**Density and volume per atom of crystals of two elements, computed values**

For 11 crystals of two elements, the density and volume per atom given here were obtained from PBE+SOC calculations carried out with VASP. The mean atomic mass listed in the table is not a result of the calculations but follows directly from the chemical formula.

| crystal | structure | density (g/cm³) | volume per atom (Å³) | mean atomic mass (u) |
|---|---|---|---|---|
| RhO2 | fluorite | 7.56 | 9.9 | 45 |
| ZrO2 | Pm | 5.91 | 11.5 | 41 |
| TiC | zinc blende | 3.76 | 13.2 | 30 |
| TiPd | P4/mmm | 8.20 | 15.6 | 77 |
| TiS2 | Cm | 2.85 | 21.7 | 37 |
| TiTe | rock salt | 6.45 | 22.6 | 88 |
| PtTe2 | CdI2 type | 9.59 | 26.0 | 150 |
| CaSe | rock salt | 3.73 | 26.5 | 60 |
| MoSb | zinc blende | 6.28 | 28.8 | 109 |
| HgTe | I-4m2 | 9.41 | 28.9 | 164 |
| ScTe2 | fluorite | 5.51 | 30.1 | 100 |

The volume per atom ranges from 9.9 Å³ for RhO2 up to 30.1 Å³ for ScTe2. The mean atomic mass and the volume per atom tend to rise together: where the mean atomic mass is higher, the volume per atom is mostly larger too. RhO2 and TiC go against this: RhO2 has the higher mean atomic mass of the two (45 u against 30 u), yet its volume per atom is smaller (9.9 Å³ against 13.2 Å³).